**Table of mean nearest-neighbour distance and lattice parameter b for crystals of space group I222**

Listed here are 7 crystals of space group I222 with their mean nearest-neighbour distance and lattice parameter b. The values were calculated with PBE, using Quantum ESPRESSO. Mean atomic masses are derived from the formulae, not from the calculations.

\begin{tabular}{lrrr}
\hline
crystal & mean nearest-neighbour distance (Å) & b (Å) & mean atomic mass (u) \\
\hline
SrAlGaTe4 & 2.782 & 8.372 & 99.2 \\
BaAg2SnS4 & 2.556 & 7.336 & 75.0 \\
AlGaPbTe4 & 2.775 & 8.254 & 116.3 \\
BaAlGaTe4 & 2.799 & 8.643 & 106.3 \\
CaAlGaTe4 & 2.768 & 8.146 & 92.5 \\
Cs4VInP4 & 2.791 & 7.959 & 82.1 \\
GaInTe2 & 2.912 & 8.396 & 109.9 \\
\hline
\end{tabular}

The mean nearest-neighbour distance ranges from 2.556 Å for BaAg2SnS4 to 2.912 Å for GaInTe2. A larger mean nearest-neighbour distance generally goes with a larger lattice parameter b in this table, with some exceptions. Compared with AlGaPbTe4, Cs4VInP4 has the larger mean nearest-neighbour distance (2.791 Å against 2.775 Å) and yet the smaller lattice parameter b (7.959 Å against 8.254 Å).